**Calculated minimum direct gap, ionisation energy and electron affinity for films with (100) faces**

Listed are 13 films with (100) faces with their minimum direct gap, ionisation energy and electron affinity, all calculated with HSE06@PBE as implemented in GPAW. The geometries were relaxed with PBEsol prior to these calculations.

| crystal | crystal structure | film | minimum direct gap (eV) | ionisation energy (eV) | electron affinity (eV) |
|---|---|---|---|---|---|
| CsRbO2(100) | Imm2 | 4.2 Å | 2.418 | 3.2 | 0.8 |
| SiO2(100) | P4_12_12 | 5.0 Å | 7.668 | 9.9 | 2.3 |
| MgF2(100) | rutile | 11.6 Å | 8.887 | 11.4 | 2.6 |
| SrCdSbF(100) | P4/nmm | 6.6 Å | 0.643 | 3.4 | 2.8 |
| Si5Ge(100) | I-4m2 | 5.8 Å, H-capped | 2.188 | 5.2 | 3.0 |
| Zn2CdTe3(100) | I-4m2 | 11.0 Å | 2.304 | 5.6 | 3.3 |
| YNbO4(100) | P2_1 | 15.3 Å | 4.588 | 8.0 | 3.5 |
| MgCd2Se3(100) | I-4m2 | 4.3 Å | 2.989 | 6.5 | 3.5 |
| AlPO4(100) | I-4 | 10.1 Å | 5.763 | 9.7 | 4.0 |
| MgTa2O6(100) | P4_2/mnm | 7.1 Å | 5.243 | 9.2 | 4.1 |
| BaZrS3(100) | Pnma | 14.2 Å | 2.282 | 6.6 | 4.3 |
| TeSe5(100) | C2 | 10.5 Å | 1.499 | 6.1 | 4.7 |
| GeO2(100) | P4_2/mnm | 11.1 Å | 3.736 | 9.8 | 6.1 |

The electron affinity ranges from 0.8 eV for CsRbO2(100) to 6.1 eV for GeO2(100). The ionisation energy and the electron affinity show no clear relation in this table. A close ionisation energy, 9.9 eV against 9.8 eV, does not give SiO2(100) and GeO2(100) a close electron affinity, which is 2.3 eV against 6.1 eV.